This table collects the calculated volume per atom and minimum direct gap of 12 crystals that contain bismuth. All values come from SCAN calculations carried out in GPAW 26.7.0.

| crystal | volume per atom (Å³) | minimum direct gap (eV) |
|---|---|---|
| TiCoBi (half-Heusler) | 17.52 | 1.851 |
| Li3Bi (Fm-3m) | 18.86 | 0.962 |
| Li3Bi (P6_3/mmc) | 21.10 | 1.118 |
| K2Be2BiAs (P-6m2) | 25.89 | 0.549 |
| Al2BiAs (P-4m2) | 27.02 | 0.475 |
| KNa2Bi (Heusler) | 30.23 | 0.370 |
| Cs2LiBiBr6 (Fm-3m) | 34.73 | 3.497 |
| Cs2AgBiBr6 (Fm-3m) | 36.10 | 2.496 |
| Cs2NaBiBr6 (Fm-3m) | 37.18 | 3.482 |
| K3Bi (Fm-3m) | 38.84 | 0.691 |
| Rb3Bi (Fm-3m) | 45.11 | 0.589 |
| Cs3Bi (Fm-3m) | 50.65 | 1.086 |

Of the crystals listed, Cs2LiBiBr6 has the largest minimum direct gap (3.497 eV) and KNa2Bi the smallest minimum direct gap (0.370 eV). Judged from this table, minimum direct gap and volume per atom are not related in any obvious manner. Replacing one element by the next in its group does not move the minimum direct gap consistently one way: K3Bi 0.691 eV, Rb3Bi 0.589 eV, Cs3Bi 1.086 eV. For the 3 crystals that contain bromine, the minimum direct gap averages 3.158 eV. The remaining entries average 0.855 eV.